Here we compare 8 crystals that contain barium. For each one the table gives the band gap and minimum optical phonon frequency. The values come from HSE06 calculations in the unnamed plane-wave code.

| crystal | structure | band gap (eV) | min. optical phonon at Γ (cm⁻¹) |
|---|---|---|---|
| BaTiO3 | R3m | 4.1 | 166.62 |
| BaNbO3 | cubic perovskite | 0.0 | 134.41 |
| BaPtSi3 | I4mm | 0.0 | 119.90 |
| BaCaTi2O6 | Pmm2 | 3.8 | −48.26 |
| BaTi2PbO6 | Pmm2 | 3.3 | −66.30 |
| BaSiO3 | cubic perovskite | 3.3 | −68.30 |
| Ba2NbGaO6 | P4/mmm | 2.1 | −109.55 |
| Ba2HfTiO6 | P4/mmm | 3.3 | −304.41 |

The minimum optical phonon frequency neither rises nor falls in any clear way with the band gap here. At the top of the minimum optical phonon frequency scale stands BaTiO3, with 166.62 cm⁻¹. At the bottom stands Ba2HfTiO6, with −304.41 cm⁻¹.

Look for negative values in the phonon frequencies. Each one stands for an imaginary frequency, and any imaginary frequency tells us the structure is unstable in this form.